Lattice thermal conductivity at 300 K, elastic constant C13 and transverse speed of sound of crystals that contain oxygen

The 6 crystals that contain oxygen in the table come with their lattice thermal conductivity at 300 K, elastic constant C13 and transverse speed of sound. These are PET-OMat-S results from UPET.

```
crystal	lattice thermal conductivity at 300 K (W/(m K))	C13 (GPa)	transverse speed of sound (km/s)
Al2CO (R-3m)	12	84.80	5.95
TiSiO4 (I-4m2)	18	147.60	4.86
MgTiO3 (R3c)	9	83.46	4.43
SiO2 (P3_221)	6	15.87	4.18
KAlC2O6 (R-3)	5	32.88	3.80
Mg2ZnCdO4 (R-3m)	6	81.56	3.56
```

A higher lattice thermal conductivity at 300 K mostly goes with a higher elastic constant C13 here. The tendency does not hold for SiO2 compared with KAlC2O6. SiO2 has the higher lattice thermal conductivity at 300 K, 6 W/(m K) against 5 W/(m K). Its elastic constant C13 of 15.87 GPa is still lower than the 32.88 GPa of KAlC2O6. The highest elastic constant C13 in the table belongs to TiSiO4, at 147.60 GPa. The lowest belongs to SiO2, at 15.87 GPa.